## Crystals of space group Pmm2 and their density, transverse speed of sound and Young's modulus

The table lists the density, transverse speed of sound and Young's modulus of 8 crystals of space group Pmm2. All values were calculated with r2SCAN in the unnamed code.

\begin{tabular}{lrrr}
\hline
crystal & density (g/cm³) & transverse speed of sound (km/s) & Young's modulus (GPa) \\
\hline
NbV5CoRh & 7.820 & 3.7 & 276 \\
Ca2In2O5 & 4.631 & 2.7 & 91 \\
AlInAsP & 4.252 & 3.0 & 98 \\
Ga6Sb3AsP2 & 5.146 & 2.9 & 104 \\
BaZr2SnO6 & 6.012 & 3.3 & 166 \\
CuIrWMo & 15.560 & 2.7 & 296 \\
AlGa3Bi3As & 6.590 & 2.1 & 71 \\
Nb5VCoRh & 8.771 & 3.2 & 239 \\
\hline
\end{tabular}

Crystals with a higher density mostly have a higher Young's modulus as well. AlGa3Bi3As and AlInAsP go against this trend. AlGa3Bi3As has the higher density of the two, 6.590 g/cm³ against 4.252 g/cm³. Yet its Young's modulus is lower: 71 GPa against 98 GPa. CuIrWMo has the highest density in the table, 15.560 g/cm³. AlInAsP has the lowest, 4.252 g/cm³. We can split the table in two. The 3 crystals that contain arsenic average 5.329 g/cm³ in density. The others average 8.559 g/cm³.